For 11 films that contain titanium, PBE calculations in the unnamed plane-wave code yield the surface energy and mean nearest-neighbour distance shown in the table.

```json
[
  {"crystal": "HfTi2(100)", "crystal structure": "C2/m", "film": "5.3 Å", "surface energy (J/m²)": 2.00, "mean nearest-neighbour distance (Å)": 2.7796},
  {"crystal": "TiRe2Mo(110)", "crystal structure": "Heusler", "film": "11.0 Å", "surface energy (J/m²)": 3.03, "mean nearest-neighbour distance (Å)": 2.6402},
  {"crystal": "Ti2NiSn(100)", "crystal structure": "Ama2", "film": "4.6 Å", "surface energy (J/m²)": 1.25, "mean nearest-neighbour distance (Å)": 2.5054},
  {"crystal": "TiCoSi(10-10)", "crystal structure": "P-62m", "film": "15.6 Å", "surface energy (J/m²)": 2.81, "mean nearest-neighbour distance (Å)": 2.4087},
  {"crystal": "TiVCo2Si2(100)", "crystal structure": "Pmn2_1", "film": "3.6 Å", "surface energy (J/m²)": 2.48, "mean nearest-neighbour distance (Å)": 2.3017},
  {"crystal": "ZrTiC2(110)", "crystal structure": "P4/mmm", "film": "15.9 Å", "surface energy (J/m²)": 1.45, "mean nearest-neighbour distance (Å)": 2.2216},
  {"crystal": "ZrTi2N3(001)", "crystal structure": "Immm", "film": "9.3 Å", "surface energy (J/m²)": 2.68, "mean nearest-neighbour distance (Å)": 2.1046},
  {"crystal": "TiNbO4(100)", "crystal structure": "I-4m2", "film": "3.9 Å", "surface energy (J/m²)": 0.48, "mean nearest-neighbour distance (Å)": 1.8824},
  {"crystal": "TiNiO3(10-11)", "crystal structure": "R-3", "film": "8.4 Å", "surface energy (J/m²)": 1.07, "mean nearest-neighbour distance (Å)": 1.8676},
  {"crystal": "TiO2(110)", "crystal structure": "C2/m", "film": "3.6 Å", "surface energy (J/m²)": 0.47, "mean nearest-neighbour distance (Å)": 1.8199},
  {"crystal": "TiVO4(100)", "crystal structure": "Pmn2_1", "film": "8.7 Å", "surface energy (J/m²)": 0.96, "mean nearest-neighbour distance (Å)": 1.7923}
]
```

- A larger mean nearest-neighbour distance usually goes with a higher surface energy in this set.
- Ti2NiSn(100) and ZrTi2N3(001) go the other way. Ti2NiSn(100) has the larger mean nearest-neighbour distance, 2.5054 Å against 2.1046 Å, and still its surface energy is lower, 1.25 J/m² against 2.68 J/m².
- TiCoSi(10-10) and HfTi2(100) form another counterexample. HfTi2(100) carries the larger mean nearest-neighbour distance of the two, 2.7796 Å to 2.4087 Å, yet HfTi2(100) ends up with a lower surface energy, 2.00 J/m² versus 2.81 J/m².
- Splitting the table, the 4 crystals that contain oxygen give a mean surface energy of 0.74 J/m², the remaining ones 2.24 J/m².
- The surface energy ranges from 0.47 J/m² for TiO2(110) up to 3.03 J/m² for TiRe2Mo(110).